Using UPET 0.3.1 with PET-MAD-S 1.6+D3(BJ), the volume per atom, formation energy and density were calculated for 12 crystals that contain cadmium. The table below shows what came out. Unlike the other columns, the mean atomic mass needs no calculation of this kind. We can work it out from the formula alone.

| crystal | structure | mean atomic mass (u) | volume per atom (Å³) | formation energy (eV/atom) | density (g/cm³) |
|---|---|---|---|---|---|
| Cd2HgTe2Se | Imm2 | 126.60 | 32.62 | -0.4590 | 6.44 |
| Cd2HgTe2S | Imm2 | 118.78 | 31.31 | -0.4621 | 6.30 |
| ZnCd2Te3 | Cc | 112.17 | 32.16 | -0.5497 | 5.79 |
| Cd8Te3Se5 | Cm | 104.81 | 30.63 | -0.6548 | 5.68 |
| CdSe | P3_221 | 95.69 | 24.74 | -0.6737 | 6.42 |
| ZnCd3Te2S2 | Cmm2 | 90.24 | 27.84 | -0.6794 | 5.38 |
| In2CdSe4 | I-4 | 93.99 | 28.54 | -0.7268 | 5.47 |
| ZnCdSiS4 | Imma | 47.73 | 19.10 | -0.7272 | 4.15 |
| CaCd2As2 | P-3m1 | 82.95 | 23.64 | -0.7599 | 5.83 |
| Cd3SeS2 | R3 | 80.05 | 26.02 | -0.8155 | 5.11 |
| MgCdTeS | Cm | 74.09 | 28.32 | -1.0164 | 4.35 |
| Al2CdS4 | spinel | 42.09 | 19.22 | -1.2309 | 3.64 |

There is a tendency in the table: where the formation energy is higher, the mean atomic mass is usually higher as well. It is a tendency, not a strict law, so some crystals may not follow it. One exception is given by ZnCdSiS4 and Cd3SeS2, with values of formation energy of -0.7272 eV/atom and -0.8155 eV/atom and values of mean atomic mass of 47.73 u and 80.05 u. Here the crystal with the higher formation energy, ZnCdSiS4, has the lower mean atomic mass. In2CdSe4 and ZnCdSiS4 have nearly the same formation energy, -0.7268 eV/atom and -0.7272 eV/atom, but their mean atomic mass differs clearly: 93.99 u against 47.73 u.